## Table of ionisation energy and mean nearest-neighbour distance for films with (11-20) faces that contain sulfur

The following table gives ionisation energy and mean nearest-neighbour distance for 10 films with (11-20) faces that contain sulfur. The values were obtained with PBEsol, as implemented in VASP.

```
crystal            crystal structure                    film  ionisation energy (eV)  mean nearest-neighbour distance (Å)
MgZnSeS(11-20)                  P3m1                   4.0 Å                   6.397                                 2.32
MgZn2HgS4(11-20)                P3m1                   3.9 Å                   6.184                                 2.30
Zn4SeS3(11-20)                  P3m1                   7.7 Å                   6.056                                 2.28
Li2In2S3O(11-20)                   –   8 Å, O at the surface                   5.811                                 2.20
Li2Ga2TeS3(11-20)                  –  8 Å, Te at the surface                   5.783                                 2.29
LiYS2(11-20)                    R-3m                   3.9 Å                   5.672                                 2.41
YTlS2(11-20)                    R-3m                   4.0 Å                   5.414                                 2.67
Be3HgSe2S2(11-20)                R3m                   9.1 Å                   5.298                                 2.17
NaGdSeS(11-20)                   R3m                   8.1 Å                   4.801                                 2.70
Al2CS(11-20)                     R3m                   6.8 Å                   4.220                                 1.94
```

NaGdSeS(11-20) shows the largest mean nearest-neighbour distance in the table, 2.70 Å, while Al2CS(11-20) shows the smallest, 1.94 Å. Within this set, knowing the mean nearest-neighbour distance of a crystal says little about its ionisation energy.